The maximum atomic spin moment and maximum gap near the Fermi level of 9 point defects in crystals that contain magnesium fill the table below. None of these numbers is measured. CP2K computes them all with LDA. Before these calculations, r2SCAN relaxes the crystal structures.

| crystal | crystal structure | defect | max. spin moment of an atom (μB) | max. gap near the Fermi level (eV) |
|---|---|---|---|---|
| MgZn3O4 | Pmc2_1 | 6.25% N | 0.700 | 0.774 |
| MgZrTiO5 | Amm2 | 10% N | 0.801 | 1.585 |
| MgZnO2 | P3m1 | Zn vacancy, cell of 35 atoms | 0.331 | 1.824 |
| MgV2O6 | C2/m | O vacancy (2-fold site), cell of 26 atoms | 1.859 | 1.870 |
| MgO2 | Pa-3 | B-doped, cell of 48 atoms | 0.151 | 1.916 |
| MgCN2 | R-3m | Ge-doped, cell of 64 atoms | 0.583 | 2.037 |
| MgGa2O4 | Imma | Zn-doped, cell of 56 atoms | 0.156 | 2.501 |
| Mg5ZnO6 | Cmmm | Mg vacancy (site 2 of 3), cell of 23 atoms | 0.000 | 3.330 |
| MgMoO4 | C2/m | In-doped, cell of 24 atoms | 0.293 | 3.368 |

Sort the crystals by maximum gap near the Fermi level, and their maximum atomic spin moments mostly run the other way. Compare the O vacancy in MgV2O6 with MgZn3O4 with 6.25% N. The maximum gap near the Fermi level is larger for the O vacancy in MgV2O6, 1.870 eV against 0.774 eV, and still the maximum atomic spin moment of the O vacancy in MgV2O6 is larger: 1.859 μB against 0.700 μB. The maximum atomic spin moment ranges from 0.000 μB for the Mg vacancy in Mg5ZnO6 up to 1.859 μB for the O vacancy in MgV2O6.